**Point defects in crystals that contain selenium: calculated maximum atomic spin moment and gap between filled and empty levels**

We report the maximum atomic spin moment and gap between filled and empty levels of 7 point defects in crystals that contain selenium, calculated at the HSE06@PBE level with GPAW. We used structures previously relaxed at the PBE level.

```json
[
  {"crystal": "GaSe", "crystal structure": "–", "defect": "5.56% As, sheet", "max. spin moment of an atom (μB)": 0.165, "gap between filled and empty levels (eV)": 0.6},
  {"crystal": "BaHgGeSe4", "crystal structure": "Ama2", "defect": "B-doped, cell of 28 atoms", "max. spin moment of an atom (μB)": 0.189, "gap between filled and empty levels (eV)": 0.8},
  {"crystal": "HfSnSe2S2", "crystal structure": "C2", "defect": "Al-doped, cell of 30 atoms", "max. spin moment of an atom (μB)": 0.189, "gap between filled and empty levels (eV)": 1.3},
  {"crystal": "AlGa5Se6", "crystal structure": "–", "defect": "Se-on-Ga antisite (site 3 of 3), sheet, cell of 36 atoms", "max. spin moment of an atom (μB)": 0.220, "gap between filled and empty levels (eV)": 0.8},
  {"crystal": "BaLi4Se2I2", "crystal structure": "P4/mmm", "defect": "Bi-doped, cell of 36 atoms", "max. spin moment of an atom (μB)": 0.241, "gap between filled and empty levels (eV)": 1.1},
  {"crystal": "Ge2Se3S", "crystal structure": "C2", "defect": "P-doped, +2% biaxial strain in the (100) plane, cell of 36 atoms", "max. spin moment of an atom (μB)": 0.283, "gap between filled and empty levels (eV)": 1.4},
  {"crystal": "MoSe2", "crystal structure": "–", "defect": "Mo-on-Se antisite, sheet, cell of 36 atoms", "max. spin moment of an atom (μB)": 1.489, "gap between filled and empty levels (eV)": 1.3}
]
```

Crystals with a larger gap between filled and empty levels tend to have a larger maximum atomic spin moment as well. Al-doped HfSnSe2S2 and the Se-on-Ga antisite in AlGa5Se6 go against this trend: Al-doped HfSnSe2S2 has the larger gap between filled and empty levels of the two (1.3 eV against 0.8 eV), yet its maximum atomic spin moment is smaller (0.189 μB against 0.220 μB). At the two ends of the gap between filled and empty levels range sit P-doped Ge2Se3S, with 1.4 eV, and GaSe with 5.56% As, with 0.6 eV.